The data set covers 14 crystals of space group Pmmm. For each of them it gives the minimum optical phonon frequency, bulk modulus and transverse speed of sound, calculated with PBEsol using VASP.

```
crystal     min. optical phonon at Γ (cm⁻¹)  bulk modulus (GPa)  transverse speed of sound (km/s)
Pb4TeSe2S                               −48               52.77                             1.873
LiLaCdAs2                                38               64.56                             2.377
CuAuPd4Sn2                               56              161.99                             1.744
TiPtSi2                                  57              177.20                             1.961
Fe2CoNi                                 136              188.16                             2.932
CoNiCu2                                 119              195.08                             2.763
TiAlCoPt                                 74              201.31                             2.813
GeSnO4                                   90              203.64                             3.890
AlNiCuIr                                 71              218.79                             2.686
FeNi5                                   110              222.81                             3.392
FeNi2Pt                                 120              231.30                             2.631
FeCo2Pt                                 119              234.79                             2.809
ZrHfTi2N4                               120              282.51                             4.656
TaCoRhRu                                137              289.32                             3.296
```

As a tendency, minimum optical phonon frequency and bulk modulus rise together. Entries with a higher minimum optical phonon frequency generally show a higher bulk modulus. Against this tendency, Fe2CoNi has a higher minimum optical phonon frequency than FeNi5 (136 cm⁻¹ against 110 cm⁻¹) but a lower bulk modulus (188.16 GPa against 222.81 GPa).

Likewise, CoNiCu2 has a higher minimum optical phonon frequency than AlNiCuIr (119 cm⁻¹ and 71 cm⁻¹, respectively), while its bulk modulus is lower than that of AlNiCuIr (195.08 GPa against 218.79 GPa). With minimum optical phonon frequency values of 136 cm⁻¹ and 137 cm⁻¹, Fe2CoNi and TaCoRhRu are almost alike in this respect. Their bulk modulus, however, differs clearly, at 188.16 GPa and 289.32 GPa. The highest minimum optical phonon frequency in the table belongs to TaCoRhRu, at 137 cm⁻¹, and the lowest to Pb4TeSe2S, at −48 cm⁻¹. A mean minimum optical phonon frequency of 121 cm⁻¹ is found for the 4 crystals that contain iron, and one of 71 cm⁻¹ for all others.

Phonon frequencies below zero in this table are imaginary frequencies written with a minus sign. They show that the structure is not stable in this form.